Below are 10 crystals of space group Cmmm with their minimum optical phonon frequency, volume per atom, density and maximum zone-centre phonon frequency without LO shift, as calculated using VASP with PBEsol.

\begin{tabular}{lrrrr}
\hline
crystal & min. optical phonon at Γ (cm⁻¹) & volume per atom (Å³) & density (g/cm³) & max. phonon at Γ, no LO shift (cm⁻¹) \\
\hline
TiC3O8 & -721.7 & 8.745 & 3.353 & 1076 \\
Si3GeO8 & 200.4 & 8.239 & 4.785 & 900 \\
MoSiO4 & 133.7 & 9.297 & 5.597 & 878 \\
TiGeO4 & 111.0 & 9.928 & 5.143 & 799 \\
LuWO4 & 58.0 & 12.514 & 9.351 & 792 \\
SrCaZr2O6 & -117.7 & 13.424 & 5.024 & 759 \\
InAlN2 & -127.8 & 10.526 & 6.697 & 701 \\
HfTeO4 & -216.7 & 13.296 & 7.703 & 701 \\
VWSi4 & 177.8 & 12.997 & 7.391 & 430 \\
TiTaAl2 & 125.6 & 16.046 & 7.316 & 337 \\
\hline
\end{tabular}

Volume per atom and maximum zone-centre phonon frequency without LO shift tend to move in opposite directions here, with some exceptions. Against the tendency, SrCaZr2O6 shows a larger volume per atom than VWSi4 (13.424 Å³ vs. 12.997 Å³), while its maximum zone-centre phonon frequency without LO shift is higher (759 cm⁻¹ vs. 430 cm⁻¹). Negative entries in the phonon frequency table denote imaginary frequencies. Any such entry means the structure is not stable in this form.